For 17 films that contain tin, the band gap and ionisation energy come from calculations with WC in SIESTA. The table collects them.

| crystal | crystal structure | film | band gap (eV) | ionisation energy (eV) |
|---|---|---|---|---|
| Ba2SnO4(001) | I4/mmm | 6.7 Å | 2.657 | 3.3 |
| SnPbSeS(11-20) | R3m | 8.4 Å | 0.988 | 4.5 |
| CdSn2Te3(10-10) | P-3m1 | 7.8 Å | 0.514 | 4.6 |
| MgSnN2(11-20) | P-6m2 | 3.7 Å | 0.375 | 4.7 |
| SnPbTeS(11-20) | R3m | 4.3 Å | 1.270 | 4.7 |
| SiGe2Sn(11-20) | R3m | 6.2 Å, H-capped | 1.315 | 4.7 |
| Sn2Sb2Se5(010) | Cm | 5.9 Å | 1.051 | 4.7 |
| Ge4SnTe4S(11-20) | R3m | 8.4 Å | 0.732 | 4.8 |
| Mg3ZnSn2O6(100) | – | 13 Å, Sn at the surface | 1.695 | 4.8 |
| Sr2SnO4(110) | Cmce | 10.4 Å | 1.987 | 4.9 |
| ZnSnTeC(11-20) | R3m | 7.6 Å | 0.553 | 4.9 |
| Si3Sn(100) | Pmn2_1 | 4.0 Å, H-capped | 1.971 | 5.0 |
| SnS(110) | Pnma | 5.6 Å | 0.872 | 5.0 |
| SnS2(110) | I-42d | 7.8 Å | 1.473 | 6.4 |
| SnO2(001) | rutile | 6.4 Å | 0.560 | 6.9 |
| SnSiO4(010) | Cmmm | 12.9 Å | 1.160 | 7.4 |
| GeSnO4(100) | Cmmm | 12.9 Å | 0.453 | 7.9 |

The data give no clear trend between the ionisation energy and the band gap. The highest ionisation energy belongs to GeSnO4(100), at 7.9 eV. The lowest belongs to Ba2SnO4(001), at 3.3 eV.